This table lists the elastic constant C11, density, Poisson's ratio and longitudinal speed of sound of 10 crystals of space group P-43m. All values were calculated with GFN1-xTB in tblite.

| crystal | C11 (GPa) | density (g/cm³) | Poisson's ratio | longitudinal speed of sound (km/s) |
|---|---|---|---|---|
| GaB3P4 | 210 | 3.21 | 0.2370 | 8.44 |
| In4P3N | 92 | 4.85 | 0.3366 | 4.55 |
| Ag3AuCl4 | 48 | 4.96 | 0.4397 | 3.19 |
| Si5Sn3 | 100 | 4.03 | 0.3420 | 5.15 |
| AlB3P4 | 207 | 2.65 | 0.2435 | 9.23 |
| TaSi3Ge4 | 96 | 5.03 | 0.3881 | 4.53 |
| SiGe7 | 104 | 4.63 | 0.2926 | 4.99 |
| Ga3BAs4 | 103 | 5.14 | 0.2996 | 4.67 |
| Al4As3P | 94 | 3.50 | 0.3064 | 5.58 |
| B4SbP3 | 267 | 4.10 | 0.1934 | 8.58 |

Compare the longitudinal speed of sound with the density. On the whole, a higher longitudinal speed of sound comes with a lower density. Ga3BAs4 and Ag3AuCl4 break the pattern. Ga3BAs4 has the higher longitudinal speed of sound, at 4.67 km/s against 3.19 km/s. Its density, 5.14 g/cm³, is higher than the 4.96 g/cm³ of Ag3AuCl4.

Ga3BAs4 has the highest density in the table, at 5.14 g/cm³. AlB3P4 has the lowest density, at 2.65 g/cm³. The mean density is 3.66 g/cm³ for the 5 crystals that contain phosphorus. It is 4.76 g/cm³ for all the others.